Table of maximum lasting d-shell moment and Sommerfeld coefficient for crystals of the NiAs type

I calculated the maximum lasting d-shell moment and Sommerfeld coefficient of 10 crystals of the NiAs type with PBEsol+DMFT, using w2dynamics, and collect the results in the table below. For the geometries, I used structures relaxed beforehand with a different method, PBEsol. The DMFT results are for the paramagnetic state at 600 K.

| crystal | max. lasting moment of a d shell (μB) | Sommerfeld coefficient γ (mJ/(K²·mol of atoms)) |
|---|---|---|
| FeSe | 1.557 | 23.52 |
| FeS | 0.481 | 4.01 |
| NiS | 0.183 | 2.00 |
| TiSe | 0.182 | 1.86 |
| NiSe | 0.153 | 2.29 |
| NbS | 0.145 | 1.76 |
| MoAs | 0.107 | 1.51 |
| NiTe | 0.093 | 1.64 |
| MoC | 0.091 | 1.09 |
| MoP | 0.064 | 1.15 |

On the whole, the maximum lasting d-shell moment rises with the Sommerfeld coefficient: where the Sommerfeld coefficient is larger, the maximum lasting d-shell moment is mostly larger too. An exception is NiSe: its Sommerfeld coefficient of 2.29 mJ/(K²·mol of atoms) is larger than that of NiS (2.00 mJ/(K²·mol of atoms)), but its maximum lasting d-shell moment is smaller, 0.153 μB compared with 0.183 μB. Along NiS 0.183 μB, NiSe 0.153 μB, NiTe 0.093 μB, where one element descends its group, each step brings a drop in the maximum lasting d-shell moment.